The table lists 9 crystals that contain gallium with their longitudinal speed of sound and estimated Vickers hardness. I calculated all values with SevenNet-0 in SevenNet 0.13.0.

| crystal | structure | longitudinal speed of sound (km/s) | estimated Vickers hardness (GPa) |
|---|---|---|---|
| GaIn4As4P | Imm2 | 3.8 | 3.07 |
| GaIn2Sb3 | Cc | 3.2 | 1.95 |
| AlGa3In2N6 | P1 | 6.7 | 11.76 |
| AlGa2P3 | I-4m2 | 5.7 | 4.30 |
| AlGaInN3 | Cm | 7.0 | 12.31 |
| GaInSbAs | I2_12_12_1 | 3.5 | 2.47 |
| GaBP2 | R3m | 6.3 | 5.76 |
| Al2Ga5As6P | R3m | 4.8 | 4.40 |
| GaAs | wurtzite | 4.3 | 4.06 |

The longitudinal speed of sound and the estimated Vickers hardness tend to rise together in this table. I note an exception in AlGa2P3 and Al2Ga5As6P. The longitudinal speed of sound is 5.7 km/s for AlGa2P3 and 4.8 km/s for Al2Ga5As6P, and the estimated Vickers hardness is 4.30 GPa and 4.40 GPa, so the estimated Vickers hardness of AlGa2P3 is lower. Of all entries, AlGaInN3 shows the highest longitudinal speed of sound, 7.0 km/s. At the other end is GaIn2Sb3, with 3.2 km/s.